**Elastic constant C33 and elastic constant C12 for a set of crystals of space group R-3m**

The elastic constant C33 and elastic constant C12 of 10 crystals of space group R-3m were calculated with the unnamed plane-wave code at the PBE+D3(BJ) level and are collected in the table.

```
crystal   C33 (GPa)  C12 (GPa)
ZnPbI4         23.0         20
Bi3SbSe6       44.7         24
Bi2Te2S        43.8         21
Ta2W2O11       39.7         70
BP            415.5         66
InP           140.1         37
Bi2Te2O        44.0         44
NiO2           33.7         68
Bi2Te2Se       46.0         20
Sb2Se3         47.0         25
```

We see no obvious link between elastic constant C12 and elastic constant C33 in this set. At the top end, BP reaches an elastic constant C33 of 415.5 GPa, and at the bottom end ZnPbI4 has 23.0 GPa.